Computed density of states near the Fermi level and work function of films with (010) faces

The table below lists the density of states near the Fermi level and work function of 8 films with (010) faces. All values were calculated with r2SCAN in the unnamed code.

```
crystal	crystal structure	film	DOS within 0.2 eV of the Fermi level (states/eV per atom)	work function (eV)
Ti2CN(010)	C2/m	7.5 Å	0.349	3.5
Mg3ZnIn2(010)	P-62m	19.9 Å	0.339	3.7
NiPdSiGe(010)	Pmc2_1	5.9 Å	0.490	4.2
W3Mo(010)	Cmmm	4.5 Å	0.860	4.6
CoNi2PtSi4(010)	–	12 Å, Pt at the surface	0.415	4.6
TiMo(010)	–	12 Å, Ti at the surface	1.155	4.6
Ti3Nb3Se2O10(010)	–	10 Å, Se at the surface	0.631	4.7
VW3(010)	Cmmm	11.1 Å	0.705	4.9
```

Crystals with a larger work function tended to have a higher density of states near the Fermi level as well. This did not hold for Ti3Nb3Se2O10(010) and W3Mo(010). The work function of Ti3Nb3Se2O10(010) was larger, 4.7 eV against 4.6 eV, yet its density of states near the Fermi level was lower, 0.631 states/eV per atom against 0.860 states/eV per atom. TiMo(010) had the highest density of states near the Fermi level of all the crystals, 1.155 states/eV per atom, whereas the density of states near the Fermi level of Mg3ZnIn2(010) was the lowest, 0.339 states/eV per atom.